# Calculated volume per atom and density of crystals of space group C2/m

Below are 9 crystals of space group C2/m. Their volume per atom and density were calculated with PET-OMAD-S. The program was UPET. Note the difference between the columns. The mean atomic mass follows from the formula, not from the calculations.

```
crystal    volume per atom (Å³)  density (g/cm³)  mean atomic mass (u)
SiSn3O8                   10.96             6.46                  42.7
Na6ZnSb2                  27.75             2.97                  49.6
Zr6CN5                    11.94             7.29                  52.4
Li2ScAg2                  16.81             5.43                  54.9
Ni2Cu3                    10.86             9.42                  61.6
WP2                       14.48             9.40                  81.9
Ge3Sn2Se5                 23.36             6.04                  85.0
Ta2WC3                    10.71            15.03                  97.0
AuSe                      22.29            10.28                 138.0
```

The largest volume per atom in the table belongs to Na6ZnSb2, at 27.75 Å³. The smallest belongs to Ta2WC3, at 10.71 Å³. Compare the density with the volume per atom. Where the density is higher, the volume per atom tends to be smaller. Not every pair follows the trend. For AuSe, the density is 10.28 g/cm³ and the volume per atom is 22.29 Å³. For SiSn3O8, they are 6.46 g/cm³ and 10.96 Å³. So AuSe has the higher density but the larger volume per atom. The atoms of AuSe take up more room than those of SiSn3O8. Yet AuSe has the higher density. The reason is the mean atomic mass: 138.0 u for AuSe, 42.7 u for SiSn3O8. The heavier atoms more than make up for the extra volume.